### A computational survey of electron affinity, minimum direct gap and ionisation energy in films that contain hafnium

The table below summarises the electron affinity, minimum direct gap and ionisation energy of 7 films that contain hafnium. All values were obtained from HSE06 calculations performed in VASP. The crystal structures had previously been relaxed with PBEsol.

| crystal | crystal structure | film | electron affinity (eV) | minimum direct gap (eV) | ionisation energy (eV) |
|---|---|---|---|---|---|
| HfTiTeO3(001) | – | 7 Å, Te at the surface | 4.3 | 1.32 | 5.370 |
| Hf2Ti2SeO7(100) | – | 8 Å, Se at the surface | 3.9 | 3.95 | 7.818 |
| ThHfAg2P2O2(100) | – | 8 Å, Hf at the surface | 3.5 | 0.90 | 4.271 |
| Hf2Ti2SO7(100) | – | 8 Å, S at the surface | 3.9 | 4.31 | 8.219 |
| HfTiO4(010) | P2_12_12 | 10.1 Å | 3.4 | 4.42 | 7.803 |
| HfPtSn2Te8(110) | – | 11 Å, Hf at the surface | 4.6 | 0.59 | 5.183 |
| ZrHfSe4(100) | I-4m2 | 10.5 Å | 5.1 | 1.50 | 6.239 |

The minimum direct gap is largest for HfTiO4(010), at 4.42 eV, and smallest for HfPtSn2Te8(110), at 0.59 eV. A larger minimum direct gap is, for the most part, accompanied by a higher ionisation energy.

Comparing ThHfAg2P2O2(100) with HfPtSn2Te8(110) illustrates a departure from the trend. With a minimum direct gap of 0.90 eV against 0.59 eV, ThHfAg2P2O2(100) might be expected to follow the pattern, yet its ionisation energy of 4.271 eV is lower than the 5.183 eV found for HfPtSn2Te8(110). The mean minimum direct gap is 3.50 eV for the 4 crystals that contain titanium and 1.00 eV for all others.